Here we compare 15 films that contain titanium by their density of states near the Fermi level and mean nearest-neighbour distance. Every value comes from an LDA calculation in the unnamed plane-wave code.

```
crystal            crystal structure                     film  DOS within 0.2 eV of the Fermi level (states/eV per atom)  mean nearest-neighbour distance (Å)
Ti2InAg(110)                    P4mm                    4.6 Å                                                      1.469                               2.6023
Ti4Nb(10-10)                       –  13 Å, Nb at the surface                                                      1.411                               2.6635
Ti4Ta(10-10)                       –  13 Å, Ta at the surface                                                      1.373                               2.6632
TiFe2(10-10)                P6_3/mmc                    7.9 Å                                                      1.369                               2.3733
TiW(100)                        Cmmm                    9.4 Å                                                      1.363                               2.6197
TiAg(100)                     P4/nmm                    8.5 Å                                                      0.831                               2.6964
TiTa3C3(11-20)                   R3m                    6.1 Å                                                      0.669                               2.0364
TiS(10-10)                 NiAs type                    5.5 Å                                                      0.660                               2.3659
Ti3Nb3Se2O10(010)                  –  10 Å, Se at the surface                                                      0.610                               2.0058
Ti3Ir3Se2O10(100)                  –  10 Å, Se at the surface                                                      0.609                               2.0008
ZrTi2Ta3Si6(100)                   –  10 Å, Zr at the surface                                                      0.575                               2.5531
HfTiTaN3(11-20)                 P3m1                    6.1 Å                                                      0.556                               2.0335
TiNbO4(010)                     Cmmm                   10.0 Å                                                      0.555                               1.9139
TiWC2(11-20)                    R-3m                    6.0 Å                                                      0.435                               2.0401
TiAlO3(11-20)                    R3c                    4.9 Å                                                      0.344                               1.8278
```

Crystals with a larger mean nearest-neighbour distance mostly have a higher density of states near the Fermi level as well. With a mean nearest-neighbour distance of 2.6964 Å, TiAg(100) outranks Ti2InAg(110) at 2.6023 Å. Its density of states near the Fermi level, however, comes out lower: 0.831 states/eV per atom for TiAg(100) against 1.469 states/eV per atom for Ti2InAg(110).